# Point defects in crystals that contain sulfur, calculated maximum atomic spin moment and maximum gap near the Fermi level

The table lists maximum atomic spin moment and maximum gap near the Fermi level for 9 point defects in crystals that contain sulfur. All values were calculated at the PBEsol level with VASP.

\begin{tabular}{lrrrr}
\hline
crystal & crystal structure & defect & max. spin moment of an atom (μB) & max. gap near the Fermi level (eV) \\
\hline
BaB2S4 & Cc & B vacancy (3-fold site), cell of 27 atoms & 0.298 & 1.3 \\
BaS & I4/mmm & 6.25\% Sb, +1\% biaxial strain in the (001) plane & 0.262 & 1.0 \\
ZnS & P6\_3mc & 6.25\% Sb & 0.224 & 1.2 \\
AgCSN & C2/c & Sb-doped, cell of 32 atoms & 0.187 & 1.7 \\
MgS & wurtzite & 4.17\% As & 0.300 & 2.2 \\
Al2CS & R3m & Al vacancy (3-fold site), cell of 27 atoms & 0.145 & 0.3 \\
LiGaSeS & Pmn2\_1 & Pb-doped, cell of 32 atoms & 0.243 & 0.8 \\
MnS & R-3m & S vacancy, cell of 27 atoms & 4.053 & 0.4 \\
Sr2SnS4 & Ama2 & 12.5\% Cl & 0.240 & 1.0 \\
\hline
\end{tabular}

The largest maximum gap near the Fermi level in the table belongs to MgS with 4.17% As, at 2.2 eV. The smallest belongs to the Al vacancy in Al2CS, at 0.3 eV. In these crystals, maximum atomic spin moment and maximum gap near the Fermi level do not appear to be related in any clear way. The B vacancy in BaB2S4 has a maximum atomic spin moment of 0.298 μB and MgS with 4.17% As one of 0.300 μB. Their maximum gap near the Fermi level values, 1.3 eV and 2.2 eV, lie well apart.